This table covers 13 crystals of space group Pm-3m that contain oxygen. For each, it gives the lattice parameter a and linear thermal expansion coefficient at 300 K. We calculated them with PBEsol in Quantum ESPRESSO 7.5.

```
crystal  a (Å)  linear thermal expansion at 300 K (×10⁻⁶/K)
Sr3CaO4   5.05                                        16.97
Ba3PbO    5.43                                        16.88
SrCd3O4   4.81                                        16.44
Sr3PbO    5.12                                        16.26
Ca3PbO    4.80                                        15.58
BaSr3O4   5.24                                        14.43
CaMg3O4   4.40                                        13.43
SrCa3O4   4.87                                        13.17
Sc3InO    4.39                                        10.81
Sc3GaO    4.30                                        10.45
Sc3AlO    4.34                                        10.04
NbO       4.19                                         4.92
TaO       4.19                                         4.82
```

- Of all crystals here, Sr3CaO4 has the largest linear thermal expansion coefficient at 300 K, with 16.97 ×10⁻⁶/K. At the other end is TaO, with 4.82 ×10⁻⁶/K.
- The linear thermal expansion coefficient at 300 K and the lattice parameter a tend to rise together. A larger linear thermal expansion coefficient at 300 K usually goes with a larger lattice parameter a.
- SrCd3O4 and BaSr3O4 break the pattern. The linear thermal expansion coefficient at 300 K is 16.44 ×10⁻⁶/K for SrCd3O4 and 14.43 ×10⁻⁶/K for BaSr3O4. The lattice parameter a is 4.81 Å for SrCd3O4 and 5.24 Å for BaSr3O4, so that of SrCd3O4 is smaller.
- Ca3PbO likewise goes against the tendency when set beside SrCa3O4. Its linear thermal expansion coefficient at 300 K of 15.58 ×10⁻⁶/K exceeds the 13.17 ×10⁻⁶/K of SrCa3O4. However, the lattice parameter a of Ca3PbO is smaller: 4.80 Å, against 4.87 Å for SrCa3O4.